### Calculated outward shift of the neighbours, density of states near the Fermi level, maximum shift of a host atom and defect formation energy of point defects in crystals that contain tungsten

This memo covers 10 point defects in crystals that contain tungsten. Their outward shift of the neighbours, density of states near the Fermi level, maximum shift of a host atom and defect formation energy were calculated with the unnamed plane-wave code using r2SCAN, and the results are tabulated below.

| crystal | crystal structure | defect | mean outward shift of neighbours (Å) | DOS within 0.4 eV of the Fermi level (states/eV per atom) | max. shift of a host atom (Å) | defect formation energy (eV) |
|---|---|---|---|---|---|---|
| RuW | WC type | W-on-Ru antisite, cell of 36 atoms | 0.0 | 0.88 | 0.0 | 0.92 |
| V4W3 | I4/mmm | V-on-W antisite (8-fold site), cell of 35 atoms | 0.0 | 1.05 | 0.0 | 0.02 |
| WSiC2 | P3m1 | W vacancy (site 2 of 3), cell of 47 atoms | 0.1 | 0.33 | 0.2 | 2.40 |
| TaWSi4 | C2/m | Si-on-W antisite, cell of 36 atoms | 0.1 | 0.21 | 0.1 | 4.21 |
| TaNbW2 | P2/m | Nb vacancy, cell of 31 atoms | -0.1 | 0.68 | 0.1 | 3.79 |
| Ti4Al2WC3 | R3m | W-on-Al antisite (next to 6 Al and 6 Ti), cell of 40 atoms | 0.0 | 0.41 | 0.0 | 2.36 |
| Ta3WMo2 | Amm2 | Ta-on-Mo antisite (8-fold site), cell of 24 atoms | 0.0 | 0.71 | 0.0 | 0.19 |
| WSiGe | Cm | W vacancy (next to 8 Ge and 2 Si), cell of 35 atoms | 0.0 | 0.17 | 0.1 | 1.79 |
| TiCuW | P3m1 | W-on-Ti antisite, cell of 27 atoms | 0.0 | 0.90 | 0.1 | -0.14 |
| W2B | I4/mcm | W vacancy, cell of 23 atoms | 0.0 | 0.46 | 0.1 | 2.30 |

Of the crystals listed, the Si-on-W antisite in TaWSi4 has the highest defect formation energy (4.21 eV) and the W-on-Ti antisite in TiCuW the lowest (-0.14 eV). Crystals whose defect formation energy is higher mostly show a lower density of states near the Fermi level. The Nb vacancy in TaNbW2 and the W vacancy in WSiGe are an exception: the defect formation energy of the Nb vacancy in TaNbW2 is higher (3.79 eV against 1.79 eV), but its density of states near the Fermi level of 0.68 states/eV per atom is higher than that of the W vacancy in WSiGe (0.17 states/eV per atom). For the 3 entries that contain silicon, the mean defect formation energy is 2.80 eV. The remaining entries have a mean of 1.35 eV. The defects carry no charge, and the energies quoted assume atoms are exchanged with the pure elements.